**Band gaps across crystals that contain antimony**

For 9 crystals that contain antimony, I ran r2SCAN calculations in GPAW and collected the band gaps in the table below. Before these calculations, the structures had been relaxed with LDA. The mean atomic mass is not a calculated result. It follows directly from the chemical formula.

```
crystal,mean atomic mass (u),band gap (eV)
HgSb3 (Cu3Au type),141.5,0.00
GaBSb2 (P3m1),81.0,0.00
AlGa3SbN3 (P3m1),50.0,0.00
GaSbN2 (P-4m2),54.9,0.00
InSb (wurtzite),118.3,0.37
GaAlSb2 (P3m1),85.1,0.64
Ga2SbAs (P-4m2),84.0,0.67
Al2SbAs (R3m),62.7,1.00
Al2SbAs (P-4m2),62.7,1.19
```

For the 3 crystals that contain arsenic, the mean band gap comes to 0.95 eV, compared with 0.17 eV for all other entries. The band gap does not follow the mean atomic mass in any clear way across these crystals.